**Point defects in crystals that contain iodine, calculated maximum shift of a host atom, defect formation energy and outward shift of the neighbours**

The following values of maximum shift of a host atom, defect formation energy and outward shift of the neighbours were calculated for 9 point defects in crystals that contain iodine with PET-OMat-S+D3(BJ), using UPET.

```
crystal      crystal structure                                               defect  max. shift of a host atom (Å)  defect formation energy (eV)  mean outward shift of neighbours (Å)
CuI                zinc blende                         Cu vacancy, cell of 31 atoms                          0.125                         −1.33                                −0.125
NbSbI4Cl4                 Imm2     Nb-on-I antisite (1-fold site), cell of 30 atoms                          1.856                          1.25                                 0.329
InCuPI              I2_12_12_1                          P vacancy, cell of 31 atoms                          1.165                          1.06                                −0.090
Na3Li3I2Cl4               P2/m  Na vacancy (next to 3 Cl and 3 I), cell of 23 atoms                          0.208                          2.86                                −0.017
BiI                       C2/m            I vacancy (site 1 of 2), cell of 23 atoms                          0.566                          1.03                                −0.478
Mg3ICl5                   P31m    Mg-on-Cl antisite (site 1 of 2), cell of 27 atoms                          0.530                          5.21                                −0.443
ZrIN                      R-3m                          N vacancy, cell of 23 atoms                          0.081                          3.23                                 0.049
LaIO                    P4/nmm                         La vacancy, cell of 23 atoms                          0.261                         11.68                                 0.260
LiAgAu2I8                  P-1           Au vacancy (site 2 of 2), cell of 23 atoms                          0.963                          0.98                                −0.102
```

Sorting by the defect formation energy does not bring the maximum shift of a host atom into any recognizable order. At 1.856 Å, the maximum shift of a host atom of the Nb-on-I antisite in NbSbI4Cl4 is the largest in the set. That of the N vacancy in ZrIN, 0.081 Å, is the smallest.